**Table of mean nearest-neighbour distance and shear modulus for crystals of four elements**

SevenNet was used with SevenNet-l3i5 to calculate the mean nearest-neighbour distance and shear modulus of the 9 crystals of four elements tabulated below.

```
crystal             mean nearest-neighbour distance (Å)  shear modulus (GPa)
Ti4AlW2Sn (R-3m)                                 2.7051                11.81
ZnCd5Se5S (Pm)                                   2.5976                15.19
Co2NiCuSn4 (C2/m)                                2.5526                19.81
Al3Ga3SbAs5 (P3m1)                               2.5045                27.83
Al3GaInAs5 (Cm)                                  2.5025                29.37
Al2GaIn5P8 (Fmm2)                                2.4564                37.87
Li2VSeS (Cmm2)                                   2.4458                17.26
TiTaNb2O8 (Pm)                                   1.9747                72.33
Ti2TaNbO8 (Pm)                                   1.9726                78.29
```

As a rule, though not without exception, a higher shear modulus is accompanied by a smaller mean nearest-neighbour distance in this set. The trend does not hold for Al3Ga3SbAs5 and Li2VSeS. Although Al3Ga3SbAs5 has the higher shear modulus of the two (27.83 GPa versus 17.26 GPa), its mean nearest-neighbour distance of 2.5045 Å is larger than that of Li2VSeS (2.4458 Å). At 2.7051 Å, the mean nearest-neighbour distance of Ti4AlW2Sn is the largest in the table, whereas that of Ti2TaNbO8, at 1.9726 Å, is the smallest.

These calculations do not show whether all of these crystals can be made, and some of them exist only on paper.